For 7 point defects in crystals that contain tellurium, the table reports the distance to the site's neighbours and change in volume per atom. These are calculated values: the unnamed code was used with rVV10 throughout.

| crystal | crystal structure | defect | mean distance to neighbours (Å) | change in volume (%) |
|---|---|---|---|---|
| MoTe2 | P6_3/mmc | 25% Se | 2.602 | -5.304 |
| ScGe2SbTe5 | P3m1 | 12.5% Li | 3.013 | -0.448 |
| GeSb2Te4 | R3m | Mn-doped, cell of 28 atoms | 2.936 | -2.244 |
| Bi3Te2S | P-3m1 | Sn-doped, cell of 36 atoms | 3.195 | -0.377 |
| As2Te3 | C2/m | 16.7% Bi | 2.970 | -0.863 |
| GeBi2Te4 | R3m | Sn-doped, −1.5% biaxial strain in the (0001) plane, cell of 28 atoms | 3.196 | -0.288 |
| Sb2Te3 | R-3m | Au-doped, cell of 35 atoms | 3.002 | -1.847 |

Sn-doped GeBi2Te4 has the largest change in volume per atom in this set, -0.288 %, while MoTe2 with 25% Se has the smallest, -5.304 %. There is a tendency, with some exceptions, for the distance to the site's neighbours to be larger in crystals where the change in volume per atom is larger. As2Te3 with 16.7% Bi and Au-doped Sb2Te3 go against this tendency. The change in volume per atom of As2Te3 with 16.7% Bi (-0.863 %) is larger than that of Au-doped Sb2Te3 (-1.847 %), yet its distance to the site's neighbours (2.970 Å) is smaller than the distance to the site's neighbours of Au-doped Sb2Te3 (3.002 Å).